Below are 8 films with (010) faces. For each one the table gives the surface energy and mean nearest-neighbour distance, as calculated with PET-OMat-S in UPET.

```
crystal       crystal structure    film  surface energy (J/m²)  mean nearest-neighbour distance (Å)
Hf4ZnSn(010)               C2/m   5.4 Å                   1.69                               2.9313
In3SbP2(010)               Imm2  13.1 Å                   0.56                               2.6200
FeSb2(010)                 Pnnm  16.1 Å                   0.88                               2.5661
FeCo(010)                  Cmmm  15.9 Å                   2.30                               2.4334
Nb2CN(010)                 C2/m   7.9 Å                   2.39                               2.1350
Ta2O5(010)                 Pmmn  13.1 Å                   0.63                               1.9376
FeNiB2(010)              Pmn2_1  10.2 Å                   2.10                               1.9335
ScAlN2(010)              Pna2_1  13.7 Å                   1.66                               1.9204
```

The highest surface energy in the table belongs to Nb2CN(010) (2.39 J/m²). The lowest surface energy belongs to In3SbP2(010) (0.56 J/m²). For these crystals, mean nearest-neighbour distance and surface energy do not follow each other in any clear way. Ta2O5(010) and ScAlN2(010) have nearly the same mean nearest-neighbour distance (1.9376 Å and 1.9204 Å), but their surface energy differs clearly: 0.63 J/m² against 1.66 J/m².